**Calculated density and volume per atom for crystals that contain platinum**

This entry records density and volume per atom of 9 crystals that contain platinum. The values were calculated with MACE-MPA-0, using MACE 0.3.16. Mean atomic masses were taken from the formulas and were not a result of the calculations.

```
crystal      structure  density (g/cm³)  volume per atom (Å³)  mean atomic mass (u)
Nb2FePt3          R-3m           14.301                16.003                 137.8
PtIr3Si2Ge2         Pm           13.143                15.369                 121.6
Pt2PbO3           Cmmm           11.158                16.007                 107.6
Al3Pd2Pt2Ge         P1           10.596                14.821                  94.6
AuPt              Cmme           19.133                17.013                 196.0
Al6Pt5Ru          C2/m           11.922                14.373                 103.2
Fe3Ni8Pt          Pmmm            9.892                11.642                  69.3
Zn4Ni2PdPt        Pmmm           10.550                13.387                  85.1
Al5Ni4Pt        P4/mmm            7.497                12.508                  56.5
```

In volume per atom, the table spanned 11.642 Å³ (Fe3Ni8Pt) to 17.013 Å³ (AuPt). In most pairs of crystals, the one with the larger volume per atom also had the higher mean atomic mass. Against this tendency, Pt2PbO3 had a larger volume per atom than Nb2FePt3 (16.007 Å³ and 16.003 Å³) but a lower mean atomic mass (107.6 u and 137.8 u). The 3 crystals that contain nickel had a mean volume per atom of 12.512 Å³, the others one of 15.598 Å³.